**Crystals with the wurtzite structure, calculated Fermi velocity, density and lattice parameter a**

For 6 crystals with the wurtzite structure, the Fermi velocity, density and lattice parameter a were calculated with r2SCAN using VASP. The results are given below.

```
crystal,mean Fermi velocity (×10⁵ m/s),density (g/cm³),a (Å)
PaN,2.0,11.047,3.606
PdO,3.1,8.257,2.940
PdTe,5.6,7.390,3.967
RhGe,6.8,7.142,3.852
PdSe,4.8,7.006,3.740
PdS,4.4,6.030,3.577
```

Of the crystals listed, PdTe has the largest lattice parameter a (3.967 Å) and PdO the smallest lattice parameter a (2.940 Å). The Fermi velocity is mostly higher where the lattice parameter a is larger, though not in every case.

The tendency does not hold for PaN and PdO. The lattice parameter a of PaN is larger, 3.606 Å against 2.940 Å, but its Fermi velocity, 2.0 ×10⁵ m/s, is lower than that of PdO, 3.1 ×10⁵ m/s. Down one group of the periodic table, the series PdO 2.940 Å, PdS 3.577 Å, PdSe 3.740 Å, PdTe 3.967 Å shows a lattice parameter a that rises step by step. PaN and PdS have nearly the same lattice parameter a (3.606 Å and 3.577 Å), but their Fermi velocity differs clearly: 2.0 ×10⁵ m/s against 4.4 ×10⁵ m/s.